Below are surface energy, band gap, electron affinity and mean nearest-neighbour distance of 11 films with (11-20) faces that contain selenium. All values come from PBEsol calculations in VASP.

```
crystal            crystal structure    film  surface energy (J/m²)  band gap (eV)  electron affinity (eV)  mean nearest-neighbour distance (Å)
Zn3Te2Se(11-20)                 P3m1   6.3 Å                   0.35            1.6                    3.76                                2.494
CdSe(11-20)                 wurtzite   8.6 Å                   0.30            1.6                    4.28                                2.587
KTiSe2(11-20)                    R3m   3.7 Å                   0.24            0.3                    3.27                                2.702
MgCd3Se3S(11-20)                 R3m   8.5 Å                   0.38            1.7                    4.22                                2.528
Pb5TeSe4(11-20)                 R-3m   4.4 Å                   0.27            1.4                    3.38                                2.838
MgZnSe2(11-20)                  P3m1  10.2 Å                   0.39            2.3                    3.70                                2.445
MgZn2Se3(11-20)                 P3m1   8.1 Å                   0.42            2.1                    3.74                                2.420
CdHg2Se3(11-20)                 P3m1   4.3 Å                   0.20            1.3                    4.10                                2.572
NaInSe2(11-20)                  R-3m   7.9 Å                   0.33            1.8                    3.65                                2.687
Mg2Zn2SeS3(11-20)               P3m1   7.9 Å                   0.50            2.7                    3.44                                2.332
Zn2TeSe(11-20)                  P3m1   6.2 Å                   0.31            2.1                    3.53                                2.443
```

Of the crystals listed, Mg2Zn2SeS3(11-20) has the highest surface energy (0.50 J/m²) and CdHg2Se3(11-20) the lowest surface energy (0.20 J/m²). Where the band gap is larger, the surface energy is mostly higher as well. Zn2TeSe(11-20) departs from this. Its band gap is larger than that of MgCd3Se3S(11-20) (2.1 eV against 1.7 eV), yet its surface energy is lower (0.31 J/m² against 0.38 J/m²).